Crystals that contain sulfur: band gaps

The table that follows gathers 9 crystals that contain sulfur together with their band gaps. The values are not measured but calculated, with HSE06@PBE as implemented in GPAW 26.7.0. The geometries come from an earlier relaxation with PBE. Note that only the mean atomic mass is not calculated here: it is determined by the formula.

```
crystal            band gap (eV)  mean atomic mass (u)
LiAlS2 (R3m)               2.588                 24.51
NaS2N (Imm2)               1.458                 25.28
NaPSeS (R3m)               1.237                 41.25
In5S5Cl (P2_1/m)           1.910                 69.99
CaPbS2 (P4/mmm)            1.169                 77.85
Cd2HgS3 (P6_3mc)           1.239                 86.93
Sr2SI2 (Ibam)              4.082                 92.22
ZnPb5Se2S4 (C2/m)          1.482                115.63
CdPb5Se2S4 (C2/m)          1.206                119.55
```

For these crystals, mean atomic mass and band gap seem to vary independently of one another. Of the crystals in the table, Sr2SI2 has the largest band gap, 4.082 eV, and CaPbS2 the smallest, 1.169 eV.